Listed below are the gap between filled and empty levels, maximum atomic spin moment, distance to the site's neighbours and change in volume per atom of 9 germanium-doped crystals, each computed at the PBEsol level with Quantum ESPRESSO 7.5.

```
crystal	crystal structure	defect	gap between filled and empty levels (eV)	max. spin moment of an atom (μB)	mean distance to neighbours (Å)	change in volume (%)
TiP2O7	Pa-3	Ge-doped, cell of 40 atoms	0.000	0.05	1.7257	1.706
BaZrP2O8	P-3m1	Ge-doped, cell of 36 atoms	0.000	0.41	1.7472	1.613
RbMgBO3	P6_3/mmc	Ge-doped, cell of 36 atoms	0.821	0.10	1.7785	4.965
Al5BN6	R3	Ge-doped, cell of 48 atoms	0.057	0.15	2.0091	3.397
Sc2GaInO6	R3	Ge-doped, cell of 40 atoms	0.000	0.18	2.0598	0.844
ZnSiN2	R3m	Ge-doped, −1.2% biaxial strain in the (0001) plane, cell of 28 atoms	0.000	0.13	2.2188	3.509
VBS4	I-4	Ge-doped, cell of 30 atoms	0.000	0.05	2.2483	-0.648
AlGa2N3	I-4m2	Ge-doped, cell of 30 atoms	0.000	0.14	2.2820	5.217
BPS4	I-4	Ge-doped, cell of 30 atoms	0.113	0.16	2.3708	5.780
```

In this set of crystals, the maximum atomic spin moment varied without any apparent dependence on the distance to the site's neighbours. With 1.7257 Å and 1.7472 Å, Ge-doped TiP2O7 and Ge-doped BaZrP2O8 hardly differed in distance to the site's neighbours. Their maximum atomic spin moment, however, was 0.05 μB and 0.41 μB.